This table covers 12 films that contain copper. For each crystal it gives the density of states near the Fermi level and surface energy. The values come from calculations with PBEsol, run in the unnamed code.

```
crystal,crystal structure,film,DOS within 0.2 eV of the Fermi level (states/eV per atom),surface energy (J/m²)
TiAlCu2(110),Heusler,8.4 Å,0.629,1.996
Al4CuW(110),Cmme,6.7 Å,0.631,1.590
NiCu5(100),C2/m,6.1 Å,0.490,1.695
Ni2Cu5(100),C2/m,8.2 Å,0.663,2.105
Ti2CuAg(110),P4mm,8.9 Å,0.869,1.915
CuPSe(001),Pnma,8.0 Å,0.526,1.130
CuAsS(100),Pnma,16.9 Å,0.065,0.487
LaInCu2(110),Heusler,4.8 Å,0.661,1.031
SrCu2Sb2(100),P4/nmm,11.3 Å,0.299,0.688
ZrHfCu(100),I4mm,6.3 Å,1.243,2.160
ScHfCu2(110),P4/mmm,6.8 Å,1.171,1.682
Al2CuAg(11-20),P-6m2,8.5 Å,0.359,1.126
```

Among these crystals, the density of states near the Fermi level is highest for ZrHfCu(100) (1.243 states/eV per atom). It is lowest for CuAsS(100) (0.065 states/eV per atom). The table shows a tendency. The density of states near the Fermi level mostly grows with the surface energy. NiCu5(100) and LaInCu2(110) go against this tendency. The surface energy of NiCu5(100) is higher, at 1.695 J/m² against 1.031 J/m². Yet its density of states near the Fermi level is lower, at 0.490 states/eV per atom against 0.661 states/eV per atom. Compare NiCu5(100) with ScHfCu2(110). Their surface energy is close, at 1.695 J/m² and 1.682 J/m². Their density of states near the Fermi level is clearly different, at 0.490 states/eV per atom and 1.171 states/eV per atom.